**Computed change in volume per atom, distance to the site's neighbours and substitution energy for antimony-doped crystals that contain oxygen**

The change in volume per atom, distance to the site's neighbours and substitution energy shown here for 7 antimony-doped crystals that contain oxygen were not measured but calculated, with LDA as implemented in VASP.

```
crystal    crystal structure                                                                defect  change in volume (%)  mean distance to neighbours (Å)  substitution energy (eV)
PbO2                    Pbcn                                            Sb-doped, cell of 24 atoms                   0.2                             2.02                      -2.6
Ba2LiOsO6              Fm-3m                                            Sb-doped, cell of 40 atoms                   1.6                             2.00                      -0.3
PbO                   P6_3mc                                            Sb-doped, cell of 32 atoms                  -1.1                             2.08                       0.5
GeFe2O4               spinel                                            Sb-doped, cell of 28 atoms                   3.3                             2.03                       1.9
VO2                 P4_2/mnm                                            Sb-doped, cell of 24 atoms                   3.0                             1.99                       3.2
MgZnO2                 P-4m2                                            Sb-doped, cell of 32 atoms                   3.9                             2.16                       5.8
Mg2ZnO3                P-3m1  Sb-doped, +1.2% biaxial strain in the (0001) plane, cell of 24 atoms                   4.3                             2.26                       8.0
```

In most cases, a larger change in volume per atom was accompanied by a higher substitution energy. This did not hold for Sb-doped PbO2 and Sb-doped PbO. The change in volume per atom of Sb-doped PbO2, 0.2 %, exceeded that of Sb-doped PbO, -1.1 %, but the substitution energy of Sb-doped PbO2 was lower, at -2.6 eV against 0.5 eV. The highest substitution energy in the table was found for Sb-doped Mg2ZnO3 (8.0 eV), the lowest for Sb-doped PbO2 (-2.6 eV).

All defects were neutral. Their energies were given relative to the pure elements, with which atoms were exchanged.